**Computed effective hole mass and band gap in crystals that contain selenium**

Here we consider 9 crystals that contain selenium and report their effective hole mass and band gap, which were calculated at the LDA level with GPAW. The geometries were taken from an earlier relaxation with PBE.

| crystal | structure | hole mass (mₑ) | band gap (eV) |
|---|---|---|---|
| NaH6SeO6F | R3 | 5.78 | 2.89 |
| CsRbLu2Se4 | P1 | 0.37 | 1.74 |
| LiInTeSe | I2_12_12_1 | 0.36 | 1.25 |
| Sc3BiSe2O4 | Amm2 | 0.61 | 0.82 |
| Li4PbSe2I2 | P4/mmm | 0.96 | 0.76 |
| Zn3Te2Se | Imm2 | 0.15 | 0.70 |
| ZnPbTeSe | P3m1 | 0.48 | 0.56 |
| Zn3CdSe2S2 | P3m1 | 0.26 | 0.46 |
| Zn2Cd2Te3Se | Pmm2 | 0.09 | 0.32 |

In most cases, a crystal with a larger band gap than another also has a larger effective hole mass. Among the departures from this tendency is CsRbLu2Se4. Its band gap of 1.74 eV exceeds the 0.76 eV of Li4PbSe2I2, whereas its effective hole mass (0.37 mₑ) is smaller than the 0.96 mₑ found for Li4PbSe2I2. The comparison of LiInTeSe with ZnPbTeSe gives a further case of this kind. With a band gap of 1.25 eV, LiInTeSe lies above ZnPbTeSe at 0.56 eV, and still its effective hole mass (0.36 mₑ) is smaller than that of ZnPbTeSe (0.48 mₑ). In terms of effective hole mass, the table spans from Zn2Cd2Te3Se, at 0.09 mₑ, up to NaH6SeO6F, at 5.78 mₑ.